This table brings together 8 crystals of three elements and their minimum direct gaps. The numbers come from r2SCAN calculations run in GPAW. The mean atomic mass is included for reference and follows from the formula alone.

| crystal | minimum direct gap (eV) | mean atomic mass (u) |
|---|---|---|
| WGeO4 (P2_13) | 3.925 | 53.41 |
| CsAgCl2 (Cmcm) | 3.206 | 77.92 |
| TiSnO4 (Pnc2) | 3.513 | 38.43 |
| Ag5Br4F (I4/mmm) | 1.502 | 87.80 |
| CaLiBr3 (cubic perovskite) | 4.098 | 57.35 |
| Si3CO8 (P3m1) | 5.888 | 18.69 |
| In2PbO4 (Ama2) | 2.924 | 71.55 |
| Cs2HI (P4/mbm) | 3.395 | 98.43 |

No crystal here goes above the minimum direct gap of Si3CO8, which is 5.888 eV, or below that of Ag5Br4F, which is 1.502 eV. On the whole, crystals with a larger minimum direct gap have a lower mean atomic mass, though not every pair follows this. CaLiBr3 goes against this: its minimum direct gap is larger than that of TiSnO4 (4.098 eV against 3.513 eV), yet its mean atomic mass is higher (57.35 u against 38.43 u).